Table of density and maximum zone-centre phonon frequency without LO shift for crystals that contain aluminium

The density and maximum zone-centre phonon frequency without LO shift shown here for 9 crystals that contain aluminium are calculated values. SIESTA was used, with vdW-DF-cx as the method.

| crystal | structure | density (g/cm³) | max. phonon at Γ, no LO shift (cm⁻¹) |
|---|---|---|---|
| Sc2AlN3 | I-4m2 | 3.37 | 698.9 |
| AlGa2Sb3 | Imm2 | 4.96 | 314.0 |
| AlInSbAs | Pmm2 | 4.83 | 327.3 |
| Al2CuAgO4 | P-6m2 | 5.63 | 811.1 |
| Al3SbAs2 | I-4m2 | 3.82 | 366.3 |
| AlInAs2 | R3m | 4.63 | 349.1 |
| AlIn2As3 | P-3m1 | 6.05 | 214.1 |
| AlCu | P4/mmm | 5.63 | 281.8 |
| KAlNCl | R3m | 1.85 | 933.2 |

Among the listed crystals, the density is highest for AlIn2As3, at 6.05 g/cm³, and lowest for KAlNCl, at 1.85 g/cm³. A tendency can be seen for the density to be lower in crystals whose maximum zone-centre phonon frequency without LO shift is higher. An exception is found for Al2CuAgO4 and AlInAs2: the maximum zone-centre phonon frequency without LO shift of Al2CuAgO4 is higher (811.1 cm⁻¹ against 349.1 cm⁻¹), yet its density is higher (5.63 g/cm³ against 4.63 g/cm³).